Data on carbon interstitials: defect formation energy and maximum shift of a host atom

For 8 carbon interstitials, the defect formation energy and maximum shift of a host atom given here were obtained from PBEsol calculations carried out with the unnamed code.

| crystal | crystal structure | defect | defect formation energy (eV) | max. shift of a host atom (Å) |
|---|---|---|---|---|
| Ti7WC4 | R3m | C interstitial, cell of 25 atoms | -2.1 | 0.052 |
| Ir | fcc | C interstitial, cell of 28 atoms | 2.7 | 0.108 |
| Al7Cu | P2/m | C interstitial, cell of 33 atoms | 1.4 | 0.120 |
| Ti4C3N | Pm-3m | C interstitial, cell of 33 atoms | 3.7 | 0.421 |
| Zr2SnC | P6_3/mmc | C interstitial, cell of 33 atoms | 2.4 | 0.649 |
| CsCN | Amm2 | C interstitial, cell of 37 atoms | 0.4 | 1.026 |
| Mg2BiO4 | spinel | C interstitial, cell of 29 atoms | 0.1 | 1.712 |
| Ta5NbN6 | Pm | C interstitial, cell of 25 atoms | 3.1 | 2.228 |

Across these entries, the defect formation energy does not follow the maximum shift of a host atom in any recognizable way. The defect formation energy is highest for the C interstitial in Ti4C3N, at 3.7 eV, and lowest for the C interstitial in Ti7WC4, at -2.1 eV.

The energies listed are for neutral defects, where atoms are exchanged with the pure elements.